The degree of spin polarisation near the Fermi level, maximum atomic spin moment and density of states near the Fermi level shown here were calculated for 13 crystals that contain molybdenum with SIESTA at the LDA level. Structure relaxation had been done beforehand with PBE.

\begin{tabular}{lrrr}
\hline
crystal & degree of spin polarisation (\%) & max. spin moment of an atom (μB) & DOS within 0.2 eV of the Fermi level (states/eV per atom) \\
\hline
CoMo (CsCl type) & 34.34 & 1.232 & 2.007 \\
CoMo (R-3m) & 0.06 & 0.218 & 1.262 \\
Co4WMo3 (P-6m2) & 9.92 & 0.387 & 1.142 \\
Co3Mo (P6\_3/mmc) & 0.05 & 0.162 & 1.034 \\
CrMoSe6 (Fm-3m) & 22.44 & 1.784 & 1.000 \\
TiFe2Mo (P4/mmm) & 40.61 & 1.078 & 0.917 \\
CrMoS6 (Fm-3m) & 16.76 & 0.894 & 0.886 \\
Cr2MoSn6 (C222) & 27.16 & 2.827 & 0.757 \\
Zr2VMoN4 (P4mm) & 17.29 & 0.919 & 0.684 \\
Li2IrMoO6 (R-3) & 35.38 & 0.403 & 0.573 \\
Fe2MoB4 (Immm) & 62.83 & 0.710 & 0.571 \\
Ba2CoMoO6 (Fm-3m) & 99.81 & 2.579 & 0.452 \\
Ba2FeMoO6 (Fm-3m) & 99.99 & 3.698 & 0.201 \\
\hline
\end{tabular}

Ba2FeMoO6 and Co3Mo mark the two ends of the range in degree of spin polarisation near the Fermi level, with 99.99 % and 0.05 %. For most crystals, the higher the density of states near the Fermi level, the lower the degree of spin polarisation near the Fermi level.

Compare CoMo (CsCl type) and CrMoS6. With 2.007 states/eV per atom, the density of states near the Fermi level of CoMo (CsCl type) is higher than the 0.886 states/eV per atom of CrMoS6, yet its degree of spin polarisation near the Fermi level, 34.34 %, is higher than 16.76 %. TiFe2Mo and Zr2VMoN4 also run against the trend. The density of states near the Fermi level of TiFe2Mo is higher (0.917 states/eV per atom against 0.684 states/eV per atom), but the degree of spin polarisation near the Fermi level of TiFe2Mo, 40.61 %, is higher than the 17.29 % found for Zr2VMoN4. Splitting the table by whether the crystals contain oxygen gives a mean degree of spin polarisation near the Fermi level of 78.39 % for those 3 and 23.15 % for the others.